**The net spin moment per atom and formation energy of crystals that contain oxygen from calculation**

For 9 crystals that contain oxygen, the net spin moment per atom and formation energy were computed at the PBE level with the unnamed code. The values are given in the table.

| crystal | structure | net moment per atom (μB) | formation energy (eV/atom) |
|---|---|---|---|
| BaCu2GeO4 | P-3m1 | 0.1 | -1.006 |
| BaRu2SnO6 | Imm2 | 0.2 | -1.316 |
| MgZn4CuO6 | P3m1 | 0.0 | -1.435 |
| Cu2P2O7 | C2/m | 0.2 | -1.558 |
| TiRuPb2O6 | I4/m | 0.2 | -1.613 |
| Ba2YCo4O8 | Cmmm | 0.5 | -1.764 |
| BaCaRuO4 | I4mm | 0.1 | -2.019 |
| SrEuO2 | P4/mmm | 1.7 | -2.733 |
| Gd2AlGaO6 | R-3 | 1.4 | -2.912 |

Of the crystals listed, BaCu2GeO4 had the highest formation energy (-1.006 eV/atom) and Gd2AlGaO6 the lowest (-2.912 eV/atom). In general, a larger net spin moment per atom went together with a lower formation energy, although not in every case. Against this tendency, the net spin moment per atom of BaRu2SnO6 (0.2 μB) exceeded that of BaCaRuO4 (0.1 μB), while the formation energy of BaRu2SnO6, at -1.316 eV/atom, was higher than that of BaCaRuO4, at -2.019 eV/atom. Averaged over the 3 crystals that contain copper, the formation energy was -1.333 eV/atom. The remaining crystals averaged -2.059 eV/atom.